For 7 sheets that contain vanadium, the ionisation energy, mean nearest-neighbour distance and electron affinity were calculated with PBEsol using Quantum ESPRESSO. The results are given in the table.

```json
[
  {"crystal": "V2NiO6", "ionisation energy (eV)": 6.07, "mean nearest-neighbour distance (Å)": 1.72, "electron affinity (eV)": 5.4},
  {"crystal": "V2MoS6", "ionisation energy (eV)": 5.91, "mean nearest-neighbour distance (Å)": 2.33, "electron affinity (eV)": 5.9},
  {"crystal": "VCrCl6", "ionisation energy (eV)": 5.78, "mean nearest-neighbour distance (Å)": 2.33, "electron affinity (eV)": 5.8},
  {"crystal": "VReS4", "ionisation energy (eV)": 5.71, "mean nearest-neighbour distance (Å)": 2.33, "electron affinity (eV)": 4.4},
  {"crystal": "VReSe4", "ionisation energy (eV)": 5.20, "mean nearest-neighbour distance (Å)": 2.46, "electron affinity (eV)": 4.1},
  {"crystal": "VReTe4", "ionisation energy (eV)": 4.77, "mean nearest-neighbour distance (Å)": 2.67, "electron affinity (eV)": 4.1},
  {"crystal": "VI3", "ionisation energy (eV)": 5.22, "mean nearest-neighbour distance (Å)": 2.71, "electron affinity (eV)": 5.1}
]
```

Crystals with a larger mean nearest-neighbour distance tend to have a lower ionisation energy, although not without exception. One deviation concerns VI3 and VReSe4: with 2.71 Å against 2.46 Å, VI3 has the larger mean nearest-neighbour distance, yet its ionisation energy, 5.22 eV, is higher than the 5.20 eV of VReSe4. Of the crystals in the table, V2NiO6 has the highest ionisation energy (6.07 eV) and VReTe4 the lowest ionisation energy (4.77 eV).